Calculated quasiparticle mass enhancement and maximum lasting d-shell moment of crystals of space group Cmcm

For 14 crystals of space group Cmcm, the quasiparticle mass enhancement and maximum lasting d-shell moment were computed at the PBEsol+DMFT level with w2dynamics. The results are collected in the table. Prior to these calculations, all structures were relaxed using r2SCAN. The DMFT results are for the paramagnetic state at 600 K. The mean atomic mass given in the table is derived from the formula, not from the calculations.

| crystal | mass enhancement | max. lasting moment of a d shell (μB) | mean atomic mass (u) |
|---|---|---|---|
| Ti2AlO5 | 1.48 | 0.222 | 25 |
| NiC | 1.40 | 0.087 | 35 |
| VSi2 | 1.22 | 0.221 | 36 |
| TiSi | 1.14 | 0.063 | 38 |
| CaPdS2O | 1.17 | 0.191 | 45 |
| NbSi2 | 1.06 | 0.075 | 50 |
| MoSi2 | 1.06 | 0.075 | 51 |
| VCo2SiGe | 2.61 | 1.697 | 54 |
| SrPdS2O | 1.14 | 0.161 | 55 |
| VGa | 1.37 | 0.277 | 60 |
| NbSi | 1.09 | 0.087 | 60 |
| NiCu2 | 1.56 | 0.172 | 62 |
| V3Mo | 1.30 | 0.369 | 62 |
| BaPdS2O | 1.10 | 0.132 | 65 |

Crystals with a larger maximum lasting d-shell moment tend to have a larger quasiparticle mass enhancement as well. An exception is formed by CaPdS2O and NiC: the maximum lasting d-shell moment of CaPdS2O (0.191 μB) is larger than that of NiC (0.087 μB), yet its quasiparticle mass enhancement (1.17) is smaller than that of NiC (1.40). The 4 crystals that contain vanadium have a mean quasiparticle mass enhancement of 1.62, the others one of 1.22. A steady fall of the quasiparticle mass enhancement is observed down the group in the series CaPdS2O 1.17, SrPdS2O 1.14, BaPdS2O 1.10, in which only one element is changed.